This table covers 10 zinc vacancies. Its columns hold the outward shift of the neighbours, maximum gap near the Fermi level and maximum shift of a host atom, which we obtain from PBEsol calculations in VASP.

```
crystal,crystal structure,defect,mean outward shift of neighbours (Å),max. gap near the Fermi level (eV),max. shift of a host atom (Å)
K4ZnP2,R-3m,"Zn vacancy, cell of 27 atoms",-1.051,0.824,1.948
ZnGeAs2,I-42d,"Zn vacancy, cell of 31 atoms",-0.295,0.240,0.305
ZnCdTe2,P-4m2,"Zn vacancy, cell of 31 atoms",-0.193,0.923,0.202
MgZn5Te6,Cm,"Zn vacancy (site 2 of 5), cell of 23 atoms",-0.184,1.189,0.229
Zn6TeSe3S2,Pm,"Zn vacancy (site 1 of 6), cell of 23 atoms",-0.151,1.088,0.288
Zn6SeS5,P3m1,"Zn vacancy (site 6 of 6), cell of 35 atoms",-0.065,1.689,0.111
NaZnAs,P4/nmm,"Zn vacancy, cell of 23 atoms",-0.011,0.433,0.134
MgZn4O5,Cm,"Zn vacancy (site 3 of 4), cell of 29 atoms",0.208,1.306,0.237
Mg3Zn4O7,R3m,"Zn vacancy (site 1 of 4), cell of 41 atoms",0.257,1.241,0.263
CaMgZnO3,P3m1,"Zn vacancy, cell of 23 atoms",0.270,2.090,0.273
```

The maximum gap near the Fermi level ranges from 0.240 eV for the Zn vacancy in ZnGeAs2 to 2.090 eV for the Zn vacancy in CaMgZnO3. The outward shift of the neighbours and the maximum gap near the Fermi level mostly go up together in this table. The tendency fails for the Zn vacancy in NaZnAs against the Zn vacancy in MgZn5Te6: the outward shift of the neighbours of the Zn vacancy in NaZnAs is larger (-0.011 Å versus -0.184 Å), and still its maximum gap near the Fermi level is smaller (0.433 eV versus 1.189 eV). Compare also the Zn vacancy in Mg3Zn4O7 and the Zn vacancy in Zn6SeS5: the outward shift of the neighbours is 0.257 Å for the Zn vacancy in Mg3Zn4O7 and -0.065 Å for the Zn vacancy in Zn6SeS5, so the Zn vacancy in Mg3Zn4O7 has the larger outward shift of the neighbours. The maximum gap near the Fermi level, however, is smaller for the Zn vacancy in Mg3Zn4O7 (1.241 eV) than for the Zn vacancy in Zn6SeS5 (1.689 eV). The mean maximum gap near the Fermi level comes to 1.546 eV for the 3 crystals that contain oxygen, against 0.912 eV for the rest.